Calculated density, mean nearest-neighbour distance and density of states near the Fermi level of 10 crystals of space group P-6m2 are given below. Method: PBE+D3(BJ). Program: the unnamed code. Mean atomic mass: from the formula, not from the calculations.

```
crystal    density (g/cm³)  mean atomic mass (u)  mean nearest-neighbour distance (Å)  DOS within 0.2 eV of the Fermi level (states/eV per atom)
ZnSiN2                 4.4                    30                                1.811                                                      0.274
VMoS4                  4.5                    46                                2.370                                                      0.310
ReSeS                  9.2                    99                                2.466                                                      0.833
ZrVS4                  3.9                    45                                2.466                                                      0.331
ZrReS4                 5.8                    68                                2.475                                                      0.592
NbMoSe2S2              5.9                    68                                2.499                                                      0.472
NbSbS4                 4.7                    57                                2.562                                                      0.644
NbSnSe2S2              5.6                    72                                2.606                                                      0.490
SnSeS                  5.6                    77                                2.725                                                      0.413
YTaTe2Se2              7.2                   114                                2.811                                                      0.909
```

In most cases, the larger the mean nearest-neighbour distance, the higher the mean atomic mass. The tendency does not hold for NbSbS4 and ReSeS. Although the mean nearest-neighbour distance of NbSbS4 (2.562 Å) is larger than that of ReSeS (2.466 Å), its mean atomic mass (57 u) is lower than that of ReSeS (99 u).

These calculations do not show whether all of these crystals can be made. Some exist only on paper.